### Iridium vacancies: maximum shift of a host atom, density of states near the Fermi level and defect formation energy

The table lists maximum shift of a host atom, density of states near the Fermi level and defect formation energy for 11 iridium vacancies. All values were calculated with PBEsol in VASP.

| crystal | crystal structure | defect | max. shift of a host atom (Å) | DOS within 0.4 eV of the Fermi level (states/eV per atom) | defect formation energy (eV) |
|---|---|---|---|---|---|
| Cu7Ir | P4/mmm | Ir vacancy, cell of 31 atoms | 0.046 | 0.5 | 1.291 |
| Al3Cu2Ir | Cmmm | Ir vacancy, cell of 23 atoms | 0.157 | 0.2 | 1.709 |
| SrIrP | P2_13 | Ir vacancy, cell of 23 atoms | 0.091 | 0.3 | 1.780 |
| ScIr2 | cubic Laves | Ir vacancy, cell of 23 atoms | 0.034 | 0.8 | 2.070 |
| YIr2 | cubic Laves | Ir vacancy, cell of 23 atoms | 0.049 | 0.7 | 2.439 |
| Ir2RuSi6 | P-3m1 | Ir vacancy, cell of 35 atoms | 0.856 | 0.4 | 2.471 |
| PtIrSi2 | Cm | Ir vacancy (site 3 of 3), cell of 31 atoms | 0.162 | 0.2 | 2.626 |
| IrRuO4 | P-42_1m | Ir vacancy, cell of 23 atoms | 0.230 | 0.6 | 2.677 |
| Al4CoIr | P4/mmm | Ir vacancy, cell of 23 atoms | 0.073 | 0.4 | 2.995 |
| NbIrRu2 | P4/mmm | Ir vacancy, cell of 31 atoms | 0.042 | 0.9 | 3.608 |
| LaIrSi3 | I4mm | Ir vacancy, cell of 24 atoms | 0.161 | 0.3 | 3.680 |

The defect formation energy is highest for the Ir vacancy in LaIrSi3 (3.680 eV) and lowest for the Ir vacancy in Cu7Ir (1.291 eV). The defect formation energy and the maximum shift of a host atom show no clear relation in this table. The Ir vacancy in YIr2 and the Ir vacancy in Ir2RuSi6 have nearly the same defect formation energy, 2.439 eV and 2.471 eV. Their maximum shift of a host atom differs clearly: 0.049 Å against 0.856 Å.